# Ionisation energy and minimum direct gap for a set of films with (110) faces

Here are calculated values for 11 films with (110) faces, covering ionisation energy and minimum direct gap, obtained with WC using Quantum ESPRESSO. The crystal structures were relaxed beforehand with PBEsol.

```
crystal          crystal structure                    film  ionisation energy (eV)  minimum direct gap (eV)
SiO2(110)                   rutile                  11.8 Å                     8.0                     3.93
Cs2PtBr6(110)                    –  8 Å, Br at the surface                     6.4                     1.64
Y2Si2O7(110)                  C2/m                  16.1 Å                     6.4                     4.31
ZrO2(110)                        –  7 Å, Zr at the surface                     5.9                     3.26
Cs2PtI2Br4(110)                  –   8 Å, I at the surface                     5.6                     0.92
AlN(110)               zinc blende                   7.7 Å                     5.5                     2.62
Zr3W2O10(110)                    –   7 Å, W at the surface                     4.9                     0.39
AlSb(110)              zinc blende                  10.9 Å                     4.9                     1.14
Si(110)                    diamond        11.5 Å, H-capped                     4.7                     0.85
GaAlN2(110)                      –  8 Å, Al at the surface                     4.4                     1.74
Sc4AlN5(110)                  C2/m                   8.8 Å                     3.2                     0.85
```

- Of all the entries, Y2Si2O7(110) shows the largest minimum direct gap (4.31 eV) and Zr3W2O10(110) the smallest (0.39 eV).
- There is a general tendency for the minimum direct gap to be larger where the ionisation energy is higher, with some exceptions.
- The trend breaks for Cs2PtI2Br4(110) relative to GaAlN2(110), where a higher ionisation energy (5.6 eV rather than 4.4 eV) comes with a minimum direct gap that is smaller, namely 0.92 eV rather than 1.74 eV.
- Likewise, the ionisation energy of Cs2PtBr6(110) is higher than that of AlN(110) (6.4 eV compared with 5.5 eV), although its minimum direct gap (1.64 eV) is smaller than the 2.62 eV found for AlN(110).
- Despite a very similar ionisation energy, 5.6 eV and 5.5 eV, the minimum direct gap of Cs2PtI2Br4(110) (0.92 eV) is clearly different from that of AlN(110) (2.62 eV).